For 14 copper vacancies I give here the maximum shift of a host atom, defect formation energy and outward shift of the neighbours. The values come from my own calculations with PBE, run in GPAW.

| crystal | crystal structure | defect | max. shift of a host atom (Å) | defect formation energy (eV) | mean outward shift of neighbours (Å) |
|---|---|---|---|---|---|
| Cu | fcc | Cu vacancy, cell of 26 atoms | 0.0 | 0.9 | -0.026 |
| ZrCuSiAs | P4/nmm | Cu vacancy, cell of 31 atoms | 0.1 | 0.0 | -0.053 |
| AlGaCu2S4 | I-4 | Cu vacancy (site 2 of 2), +2.25% biaxial strain in the (001) plane, cell of 31 atoms | 0.1 | 0.8 | -0.037 |
| GaInCu2S4 | I-4 | Cu vacancy (site 1 of 2), cell of 31 atoms | 0.1 | 0.7 | -0.042 |
| ZnBe4Cu | F-43m | Cu vacancy, cell of 47 atoms | 0.1 | 1.5 | -0.014 |
| Al2Cu | CdI2 type | Cu vacancy, cell of 26 atoms | 0.1 | 0.8 | -0.013 |
| Cu2ZnSnSe4 | I-4 | Cu vacancy (site 2 of 2), cell of 31 atoms | 0.1 | 0.5 | -0.078 |
| AlInCu2Se4 | I-4 | Cu vacancy (site 2 of 2), cell of 31 atoms | 0.1 | 0.4 | -0.090 |
| Al3Cu | P4/mmm | Cu vacancy, cell of 31 atoms | 0.1 | 0.8 | -0.030 |
| MgZrCu2C2 | P4/mmm | Cu vacancy, cell of 23 atoms | 0.1 | 1.7 | 0.006 |
| BaGa4Cu3 | P4/mmm | Cu vacancy (8-fold site), cell of 31 atoms | 0.1 | 0.7 | -0.112 |
| CdCu2SnTe4 | I-42m | Cu vacancy, cell of 31 atoms | 0.1 | 0.4 | -0.095 |
| MgCu2SnTe4 | I-4 | Cu vacancy (site 2 of 2), cell of 31 atoms | 0.1 | 0.5 | -0.118 |
| Al5Cu4Ag | C2/m | Cu vacancy (12-fold site), cell of 29 atoms | 0.2 | 0.6 | -0.054 |

Where one crystal has a higher defect formation energy than another, its outward shift of the neighbours is usually larger too. The Cu vacancy in BaGa4Cu3 has a higher defect formation energy than the Cu vacancy in ZrCuSiAs (0.7 eV against 0.0 eV), yet its outward shift of the neighbours is smaller: -0.112 Å against -0.053 Å. The outward shift of the neighbours ranges from -0.118 Å for the Cu vacancy in MgCu2SnTe4 to 0.006 Å for the Cu vacancy in MgZrCu2C2.

I treat the defects as neutral and take their energies for atoms exchanged with the pure elements.